Here we look at 12 crystals of space group Im-3m that contain aluminium. Their formation energy, density and lattice parameter a were calculated with PBEsol, using VASP 6.6.1, and are given in the table. The mean atomic mass in the table is not a calculated result, since it follows directly from the formula.

| crystal | formation energy (eV/atom) | density (g/cm³) | a (Å) | mean atomic mass (u) |
|---|---|---|---|---|
| Ta4Al3Ru | 0.031 | 11.72 | 6.35 | 113.2 |
| Ti3AlCu4 | -0.105 | 6.42 | 6.04 | 53.1 |
| Ti3NbAl12 | -0.353 | 3.76 | 7.91 | 35.0 |
| Al4RuOs3 | -0.440 | 12.10 | 5.98 | 97.5 |
| Al3Ni4Sn | -0.498 | 7.13 | 5.87 | 54.3 |
| Al3Ni4Pt | -0.588 | 8.79 | 5.78 | 63.8 |
| TiAl3Ni4 | -0.604 | 6.24 | 5.79 | 45.4 |
| Al4Ni3Os | -0.618 | 8.03 | 5.81 | 59.3 |
| Al4Ni3Rh | -0.749 | 6.59 | 5.80 | 48.4 |
| Al3GaIr4 | -0.802 | 14.16 | 6.00 | 114.9 |
| Al4RhIr3 | -0.983 | 12.27 | 5.97 | 98.4 |
| Y3AlF12 | -3.924 | 2.97 | 8.36 | 32.6 |

Of all the crystals in the table, Y3AlF12 has the largest lattice parameter a (8.36 Å) and Al3Ni4Pt the smallest (5.78 Å). Knowing the density of a crystal in this table does not tell us much about its lattice parameter a. For the 5 crystals in the table that contain nickel, the mean lattice parameter a comes to 5.81 Å. For all the others it is 6.66 Å.